Crystals of three elements: band gaps

For 8 crystals of three elements, the table gives the band gaps as calculated with LDA in GPAW. The geometries used here were relaxed with r2SCAN+rVV10 beforehand. The mean atomic mass follows from the formula alone and was not calculated.

| crystal | structure | band gap (eV) | mean atomic mass (u) |
|---|---|---|---|
| ReNCl4 | I4 | 0.78 | 57.00 |
| GeSnSe2 | P2_1/c | 0.70 | 87.32 |
| MoTeSe | P6_3mc | 0.67 | 100.84 |
| GeSnSe2 | P2_1/m | 0.53 | 87.32 |
| Ge2PbC | P3m1 | 0.00 | 91.12 |
| PtSn3Se8 | P-3m1 | 0.00 | 98.58 |
| MoSnSe4 | P2/m | 0.00 | 88.42 |
| GaBP2 | P-3m1 | 0.00 | 35.62 |

The band gap says little about the mean atomic mass in this set of crystals.